Below are 11 crystals of space group P321 that contain fluorine with their lattice parameter c and net spin moment per atom. All values were calculated in VASP at the PBE+U level.

```
crystal	c (Å)	net moment per atom (μB)
MnFeAgF6	5.27	0.000
MnGaHgF6	5.12	0.544
ScCoAgF6	5.00	0.333
NaInCoF6	4.81	0.333
LiMn6Ag2F18	4.76	1.000
LiAlFeF6	4.74	0.444
NaAlNiF6	4.69	0.222
LiInCoF6	4.67	0.333
Li6VMn2F18	4.67	0.259
LiMnZnF6	4.65	0.444
LiMnCoF6	4.60	0.111
```

Sorting by lattice parameter c does not put the net spin moment per atom in any recognisable order. Of all entries, LiMn6Ag2F18 shows the largest net spin moment per atom (1.000 μB) and MnFeAgF6 the smallest (0.000 μB).